# Maximum atomic spin moment, band gap on the k-point mesh, formation energy and volume per atom, computed for crystals of space group Cmcm that contain fluorine

This table covers 14 crystals of space group Cmcm that contain fluorine. Their maximum atomic spin moment, band gap on the k-point mesh, formation energy and volume per atom were calculated with PBE+U using VASP. Gaps under 0.1 eV are given as zero.

| crystal | max. spin moment of an atom (μB) | gap on the k-point mesh (eV) | formation energy (eV/atom) | volume per atom (Å³) |
|---|---|---|---|---|
| NaVAg2F8 | 0.97 | 0.1 | −2.367 | 15.9 |
| CsNiSnF7 | 1.85 | 3.6 | −2.718 | 15.5 |
| RbHfNiF7 | 1.86 | 5.1 | −3.436 | 14.9 |
| VReO3F2 | 2.52 | 0.0 | −2.367 | 13.4 |
| TiCrO3F2 | 2.55 | 0.0 | −2.777 | 13.9 |
| CoAuSnF7 | 2.79 | 0.9 | −2.116 | 14.0 |
| CsHfCoF7 | 2.81 | 3.2 | −3.428 | 15.5 |
| CrIn2F5 | 2.90 | 2.4 | −2.480 | 20.6 |
| CrCu2OF4 | 3.00 | 0.0 | −2.011 | 13.3 |
| Tl2CoF5 | 3.22 | 1.7 | −2.172 | 19.8 |
| Mg2FeOF4 | 3.76 | 3.1 | −3.188 | 12.6 |
| Fe4O3F5 | 4.30 | 2.0 | −2.212 | 11.7 |
| MnReO3F2 | 4.63 | 0.2 | −2.322 | 13.8 |
| KZrMnF7 | 4.69 | 4.6 | −3.619 | 15.5 |

CrCu2OF4 shows the highest formation energy in the table (−2.011 eV/atom), while KZrMnF7 shows the lowest (−3.619 eV/atom). Crystals with a larger band gap on the k-point mesh tend to have a lower formation energy. Compared with TiCrO3F2, Fe4O3F5 has a larger band gap on the k-point mesh, 2.0 eV against 0.0 eV. Even so, its formation energy of −2.212 eV/atom is higher than that of TiCrO3F2, −2.777 eV/atom.